A table of 7 films that contain gold is given below, with the density of states near the Fermi level, work function and mean nearest-neighbour distance of each. These quantities were computed with LDA, and VASP was used for the calculations.

| crystal | crystal structure | film | DOS within 0.2 eV of the Fermi level (states/eV per atom) | work function (eV) | mean nearest-neighbour distance (Å) |
|---|---|---|---|---|---|
| Al3CoAu(11-20) | P3m1 | 4.1 Å | 0.666 | 4.794 | 2.4317 |
| CuAuSn2(010) | Pnnm | 14.4 Å | 0.432 | 4.561 | 2.6303 |
| Cu2Au3(111) | – | 12 Å, Cu at the surface | 0.307 | 4.852 | 2.6357 |
| Fe2Au3(111) | – | 12 Å, Fe at the surface | 1.102 | 4.850 | 2.6653 |
| HfAlAu4(110) | – | 9 Å, Hf at the surface | 0.437 | 4.933 | 2.7069 |
| TiAu4(110) | I4/m | 9.1 Å | 0.738 | 5.326 | 2.7331 |
| In4Au3Si2(111) | – | 11 Å, Si at the surface | 0.344 | 4.948 | 2.7813 |

The density of states near the Fermi level does not follow the work function in any clear way for the crystals listed here. Clearly different values of density of states near the Fermi level are obtained for Cu2Au3(111) (0.307 states/eV per atom) and Fe2Au3(111) (1.102 states/eV per atom), even though their work function is nearly the same (4.852 eV and 4.850 eV). The lowest density of states near the Fermi level in this set, 0.307 states/eV per atom, belongs to Cu2Au3(111), and the highest density of states near the Fermi level, 1.102 states/eV per atom, belongs to Fe2Au3(111).